**Computed mean nearest-neighbour distance and work function of films with (110) faces**

We calculated mean nearest-neighbour distance and work function for 8 films with (110) faces. The method was LDA and the program was CP2K. The results are collected in the table below.

| crystal | crystal structure | film | mean nearest-neighbour distance (Å) | work function (eV) |
|---|---|---|---|---|
| TiN(110) | rock salt | 4.5 Å | 2.026 | 3.5 |
| ZrN(110) | rock salt | 11.4 Å | 2.194 | 3.2 |
| Al5Ni2(110) | – | 10 Å, Ni at the surface | 2.374 | 4.6 |
| AlNi(110) | – | 12 Å, Al at the surface | 2.414 | 4.9 |
| ZrNiSn(110) | half-Heusler | 6.4 Å | 2.530 | 4.4 |
| ScNi2Sb(110) | Heusler | 6.5 Å | 2.569 | 4.1 |
| Mo(110) | bcc | 13.4 Å | 2.645 | 5.1 |
| AlSb(110) | Cmcm | 8.4 Å | 2.703 | 5.0 |

Most crystals with a larger mean nearest-neighbour distance also have a larger work function. This is a tendency, not a strict rule. The tendency does not hold everywhere. Take ScNi2Sb(110) and Al5Ni2(110). The mean nearest-neighbour distance of ScNi2Sb(110) is 2.569 Å and that of Al5Ni2(110) is 2.374 Å, so ScNi2Sb(110) has the larger mean nearest-neighbour distance. Even so, the work function of ScNi2Sb(110) is smaller than that of Al5Ni2(110), 4.1 eV compared with 4.6 eV.